What you see in the table are the band gaps of 10 crystals with the zinc-blende structure, calculated with revTPSS using VASP 6.6.1. Before any of this, the structures had already been relaxed with PBE. Keep in mind that the mean atomic mass comes from the formula, not from the calculations.

```json
[
  {"crystal": "AlAs", "band gap (eV)": 1.5, "mean atomic mass (u)": 51.0},
  {"crystal": "GaN", "band gap (eV)": 1.4, "mean atomic mass (u)": 41.9},
  {"crystal": "SiC", "band gap (eV)": 1.2, "mean atomic mass (u)": 20.0},
  {"crystal": "SiGe", "band gap (eV)": 0.6, "mean atomic mass (u)": 50.4},
  {"crystal": "SiSn", "band gap (eV)": 0.5, "mean atomic mass (u)": 73.4},
  {"crystal": "HfC", "band gap (eV)": 0.3, "mean atomic mass (u)": 95.3},
  {"crystal": "InBi", "band gap (eV)": 0.0, "mean atomic mass (u)": 161.9},
  {"crystal": "InN", "band gap (eV)": 0.0, "mean atomic mass (u)": 64.4},
  {"crystal": "InAs", "band gap (eV)": 0.0, "mean atomic mass (u)": 94.9},
  {"crystal": "InSb", "band gap (eV)": 0.0, "mean atomic mass (u)": 118.3}
]
```

Group the crystals into those that contain indium, 4 of them, and the others. The mean band gap is 0.0 eV for the first group and 0.9 eV for the second. If you sort by band gap, the mean atomic mass tends to drop as you go along. It is a tendency, not a strict rule. HfC and InN go against the trend. HfC has the larger band gap of the two (0.3 eV versus 0.0 eV), but its mean atomic mass of 95.3 u is higher than the 64.4 u we get for InN.